# Table of band gaps for crystals that contain aluminium

Using VASP 6.6.1 with SCAN, we calculated the band gaps of 7 crystals that contain aluminium. Here are the numbers. The crystal structures used here had been relaxed beforehand with PBEsol. Unlike the other columns, the mean atomic mass is simply worked out from the formula.

```
crystal    structure  band gap (eV)  mean atomic mass (u)
TaAl2B6         R-3m            0.0                 33.31
Al2CuRu         Cmmm            0.0                 54.64
La2AlNiO6     P4/mmm            0.0                 45.95
Zn3AlInO6        R3m            0.6                 39.45
Sc2AlGaN4     P4/mmm            0.8                 30.33
AlBPN            R3m            1.1                 20.69
Li2AlGaO4      P-3m1            3.7                 21.82
```

As a rule of thumb for this table, the larger the band gap, the lower the mean atomic mass, although the trend is not strict. The trend does not hold for Zn3AlInO6 and TaAl2B6. The band gap is 0.6 eV for Zn3AlInO6 and 0.0 eV for TaAl2B6, while the mean atomic mass is 39.45 u for Zn3AlInO6, which is higher than the 33.31 u of TaAl2B6.